### Calculated effective electron mass and minimum direct gap of crystals that contain calcium

Below are the effective electron mass and minimum direct gap of 8 crystals that contain calcium. All values come from calculations with PBEsol in CP2K. The crystal structures were relaxed beforehand with PBE.

| crystal | structure | electron mass (mₑ) | minimum direct gap (eV) |
|---|---|---|---|
| SrCaSn2O6 | P4/mmm | 0.17 | 0.99 |
| Ca2TaAlO6 | P4/mmm | 0.41 | 2.29 |
| CaHfO3 | cubic perovskite | 0.46 | 4.11 |
| SrCaZr2O6 | P4/mmm | 0.48 | 3.56 |
| CaF2 | fluorite | 0.54 | 7.18 |
| SrCaLi8B4O12 | P2/m | 0.60 | 4.46 |
| Ba2CaTi3O9 | Amm2 | 0.78 | 2.67 |
| CaCdCo4O8 | F-43m | 0.84 | 0.55 |

With 7.18 eV, the minimum direct gap of CaF2 is the largest in the table. The minimum direct gap of CaCdCo4O8, 0.55 eV, is the smallest. The minimum direct gap does not rise or fall with the effective electron mass in any consistent manner here.